The table below lists the bulk modulus, mean nearest-neighbour distance and Young's modulus of 9 crystals of 5 elements, all calculated with SevenNet-l3i5 in SevenNet 0.13.0.

```
crystal         structure  bulk modulus (GPa)  mean nearest-neighbour distance (Å)  Young's modulus (GPa)
TaWMo2As2P2          Pmm2                 168                               2.4873                    185
ScAlGa2In2N6           Cm                 148                               1.9907                    161
SrZrHfPbO6             Pm                 131                               2.1631                    151
BaSrZrTiO6           Pmm2                 130                               2.1269                    182
HfTiInCuO6             R3                 127                               2.0048                    123
MgZnCdCuO4             Pm                 102                               2.0111                     70
Al2GaInSbN3            P1                  62                               2.0023                     66
CaMg4PbS6O24          P-3                  43                               1.6002                     76
Li2Au2Sn2Sb3As       Fmm2                  43                               2.6854                     11
```

Compare the Young's modulus with the bulk modulus: where one is higher, the other is usually higher too. Compare CaMg4PbS6O24 with Al2GaInSbN3. Although CaMg4PbS6O24 has the higher Young's modulus of the two (76 GPa against 66 GPa), its bulk modulus of 43 GPa is lower than the 62 GPa of Al2GaInSbN3.